The table lists the mean nearest-neighbour distance and formation energy of 16 crystals of space group Cmmm, calculated with MACE-MPA-0 in MACE 0.3.16.

```
crystal      mean nearest-neighbour distance (Å)  formation energy (eV/atom)
CuRh                                      2.5873                       0.137
Ni3Cu                                     2.4194                       0.082
TaNb                                      2.8404                      −0.007
Zn4Ni3Ag                                  2.5549                      −0.179
Lu2Co3Ru3B4                               2.2596                      −0.497
ZrHf2VN4                                  2.2116                      −1.576
Sr2Cu3O5                                  2.0678                      −1.622
Zr6CN5                                    2.2976                      −1.643
Ge3SnO8                                   1.9268                      −1.759
HfTiS2O2                                  2.1893                      −2.177
ScAsO4                                    1.8950                      −2.280
La3TiBi2O9                                2.1786                      −2.338
Ca3ZrSn2O9                                2.1433                      −2.572
ScTaAl2O7                                 1.9362                      −2.882
Sc2TaNbO8                                 2.0156                      −3.234
Sr3ZrHf2O9                                2.2326                      −3.465
```

In general, the formation energy increases with the mean nearest-neighbour distance, though not in every case. The trend does not always hold. Sr3ZrHf2O9 has a larger mean nearest-neighbour distance than Ge3SnO8 (2.2326 Å against 1.9268 Å), yet its formation energy is lower: −3.465 eV/atom compared with −1.759 eV/atom. CuRh and Sr3ZrHf2O9 mark the two ends of the range in formation energy, with 0.137 eV/atom and −3.465 eV/atom.